# Crystals of three elements: reflectance at 589 nm and onset of strong absorption

For 10 crystals of three elements, the reflectance at 589 nm and onset of strong absorption given below were obtained from r2SCAN (shifted to the evGW@r2SCAN gap) calculations carried out in VASP.

| crystal | structure | reflectance at 589 nm (%) | onset of absorption above 10 per μm (eV) |
|---|---|---|---|
| Pb3Te2Se | I4/mmm | 60.11 | 1.555 |
| BeGeP2 | I-42d | 28.88 | 3.213 |
| CaWSe4 | I4_1/a | 28.35 | 2.447 |
| MgGeP2 | I-42d | 27.25 | 2.946 |
| CaAg2S2 | P-3m1 | 20.62 | 3.610 |
| Si5SnN8 | Pm | 10.29 | 6.479 |
| Li3BiO4 | I-43m | 10.25 | 4.282 |
| CaWO4 | I4_1/a | 9.62 | 7.475 |
| Li3NbO4 | I-43m | 9.37 | 7.403 |
| SiC2N4 | Pn-3m | 3.96 | 8.228 |

- Among these crystals, SiC2N4 has the highest onset of strong absorption (8.228 eV) and Pb3Te2Se the lowest onset of strong absorption (1.555 eV).
- Reflectance at 589 nm and onset of strong absorption are negatively correlated in this set: crystals whose reflectance at 589 nm is higher mostly have a lower onset of strong absorption.
- Compared with CaWSe4, BeGeP2 combines a higher reflectance at 589 nm (28.88 % versus 28.35 %) with a higher onset of strong absorption (3.213 eV versus 2.447 eV), contrary to the tendency stated above.
- The 3 crystals that contain oxygen have a mean onset of strong absorption of 6.387 eV, compared with 4.068 eV for the others.